# Maximum atomic spin moment, maximum gap near the Fermi level and change in volume per atom of antimony-doped crystals that contain selenium

Listed below are 6 antimony-doped crystals that contain selenium with their maximum atomic spin moment, maximum gap near the Fermi level and change in volume per atom, as calculated with r2SCAN in the unnamed code.

| crystal | crystal structure | defect | max. spin moment of an atom (μB) | max. gap near the Fermi level (eV) | change in volume (%) |
|---|---|---|---|---|---|
| MgSe | rock salt | Sb-doped, cell of 54 atoms | 0.32 | 2.368 | 1.64 |
| MnBi2Se4 | C2/m | Sb-doped, cell of 28 atoms | 4.42 | 0.966 | 0.13 |
| Zn4CdTe4Se | Imm2 | Sb-doped, cell of 50 atoms | 0.34 | 0.838 | 0.93 |
| Al2CuAsSe2 | I-4m2 | Sb-doped, cell of 30 atoms | 0.17 | 0.788 | 1.81 |
| SrGa2Te2Se2 | Cccm | Sb-doped, cell of 28 atoms | 0.32 | 0.666 | 1.01 |
| ZnCu2SiSe4 | Pmn2_1 | Sb-doped, cell of 32 atoms | 0.13 | 0.600 | 3.05 |

The crystals with the larger maximum atomic spin moment generally also had the larger maximum gap near the Fermi level. Not every crystal followed this tendency. Sb-doped Zn4CdTe4Se, with a maximum atomic spin moment of 0.34 μB, had a larger maximum atomic spin moment than Sb-doped MgSe (0.32 μB), yet its maximum gap near the Fermi level of 0.838 eV was smaller than the 2.368 eV of Sb-doped MgSe. Of the crystals listed, Sb-doped MgSe had the largest maximum gap near the Fermi level, 2.368 eV, and Sb-doped ZnCu2SiSe4 had the smallest maximum gap near the Fermi level, 0.600 eV.